### Computed maximum shift of a host atom, gap between filled and empty levels and maximum atomic spin moment of selected point defects in crystals that contain aluminium

Using the unnamed code with r2SCAN, the maximum shift of a host atom, gap between filled and empty levels and maximum atomic spin moment of 9 point defects in crystals that contain aluminium were calculated, and they are listed in the following table.

| crystal | crystal structure | defect | max. shift of a host atom (Å) | gap between filled and empty levels (eV) | max. spin moment of an atom (μB) |
|---|---|---|---|---|---|
| AlN | wurtzite | N interstitial, cell of 49 atoms | 0.6 | 1.07 | 0.299 |
| AlGa2N3 | Imm2 | Al vacancy, cell of 29 atoms | 0.2 | 0.63 | 0.503 |
| AlGaInN3 | Cm | In vacancy (site 1 of 2), cell of 23 atoms | 0.2 | 0.55 | 0.636 |
| GaAlN2 | Cm | Ga vacancy (site 1 of 3), cell of 35 atoms | 0.2 | 0.44 | 0.506 |
| AlGa3P2N2 | Cm | Al vacancy, cell of 31 atoms | 0.6 | 0.26 | 0.310 |
| YSc3AlN5 | Cm | N interstitial, cell of 51 atoms | 0.7 | 0.22 | 0.143 |
| AlGaB4N6 | Cm | N vacancy (site 6 of 6), cell of 35 atoms | 0.4 | 0.17 | 0.095 |
| Ta3Al3N8 | Pm | N vacancy (site 8 of 8), cell of 41 atoms | 0.3 | 0.16 | 0.068 |
| YAlO3 | Imma | Y vacancy, cell of 39 atoms | 0.2 | 0.05 | 0.633 |

As a tendency, the maximum atomic spin moment decreases as the maximum shift of a host atom increases, so crystals with a larger maximum shift of a host atom mostly show a smaller maximum atomic spin moment. The N interstitial in AlN and the N vacancy in Ta3Al3N8 break the pattern. The maximum shift of a host atom is 0.6 Å for the N interstitial in AlN and 0.3 Å for the N vacancy in Ta3Al3N8, yet the maximum atomic spin moment of the N interstitial in AlN, 0.299 μB, is larger than the 0.068 μB of the N vacancy in Ta3Al3N8.